# Surface energy and work function across films with (001) faces that contain tantalum

Surface energy and work function, calculated with PBEsol in Quantum ESPRESSO 7.5, for 6 films with (001) faces that contain tantalum. Values are below.

```
crystal	crystal structure	film	surface energy (J/m²)	work function (eV)
TaW2Mo(001)	C2/c	9.0 Å	3.24	4.7
Ta3V2C5(001)	Immm	7.7 Å	3.83	4.2
Ta2Mo5(001)	I4/mmm	11.1 Å	4.10	4.1
Ta(001)	bcc	16.4 Å	2.76	3.9
TiTaSi4(001)	P2/c	4.1 Å	2.50	3.8
TaC(001)	rock salt	4.4 Å	2.02	3.3
```

Where the work function is larger, the surface energy is mostly higher as well. One case that does not fit: TaW2Mo(001) against Ta2Mo5(001). The work function of TaW2Mo(001) is larger (4.7 eV against 4.1 eV). Its surface energy is lower (3.24 J/m² against 4.10 J/m²). Work function runs from 3.3 eV for TaC(001) up to 4.7 eV for TaW2Mo(001).